The bulk modulus, volume per atom, density and estimated Vickers hardness of 18 crystals of space group Cm are given below. Each value is a calculated result. The calculations used PBE in the unnamed plane-wave code.

| crystal | bulk modulus (GPa) | volume per atom (Å³) | density (g/cm³) | estimated Vickers hardness (GPa) |
|---|---|---|---|---|
| AlGa3Sb4 | 45.19 | 30.0 | 5.00 | 4.3 |
| In6SbAs3P2 | 48.91 | 29.6 | 5.14 | 3.8 |
| AlGa2InSbAs3 | 52.78 | 26.6 | 4.91 | 4.9 |
| Al3Ga3Sb2As4 | 57.43 | 25.6 | 4.50 | 5.4 |
| Al6Sb3As2P | 57.84 | 26.2 | 3.74 | 5.1 |
| Al5GaSb2As4 | 59.49 | 25.6 | 4.05 | 5.4 |
| Al6Sb3AsP2 | 59.56 | 25.7 | 3.57 | 5.3 |
| Al4In2As5P | 62.81 | 24.8 | 4.14 | 5.4 |
| Al3GaSbAs2P | 63.28 | 24.4 | 3.86 | 5.7 |
| Al5InAs5P | 66.08 | 23.9 | 3.79 | 5.8 |
| SiGe3 | 66.62 | 22.9 | 4.46 | 7.7 |
| Al2Ga4As3P3 | 70.29 | 22.2 | 4.05 | 6.6 |
| AlInP2 | 70.64 | 23.4 | 3.61 | 5.8 |
| Si6Ge2SnC3 | 100.63 | 16.9 | 3.84 | 10.9 |
| AlGa2B3P6 | 102.67 | 16.1 | 3.30 | 11.4 |
| GaInN2 | 142.03 | 13.8 | 6.39 | 10.9 |
| AlGa4InN6 | 165.86 | 12.2 | 5.72 | 14.3 |
| Al2Ga3InN6 | 168.36 | 12.0 | 5.31 | 14.4 |

Crystals with a larger volume per atom mostly have a lower estimated Vickers hardness. This is a tendency, not a strict rule. An exception: AlGa3Sb4 has a volume per atom of 30.0 Å³, above the 29.6 Å³ of In6SbAs3P2. Its estimated Vickers hardness, 4.3 GPa, is higher than the 3.8 GPa of In6SbAs3P2.

The estimated Vickers hardness ranges from 3.8 GPa to 14.4 GPa. The low end is In6SbAs3P2. The high end is Al2Ga3InN6. Among the crystals here, 3 contain nitrogen. For these, the estimated Vickers hardness averages 13.2 GPa. For all others it averages 6.2 GPa.

Measured volumes are usually slightly smaller than those from PBE. Measured densities are correspondingly slightly higher.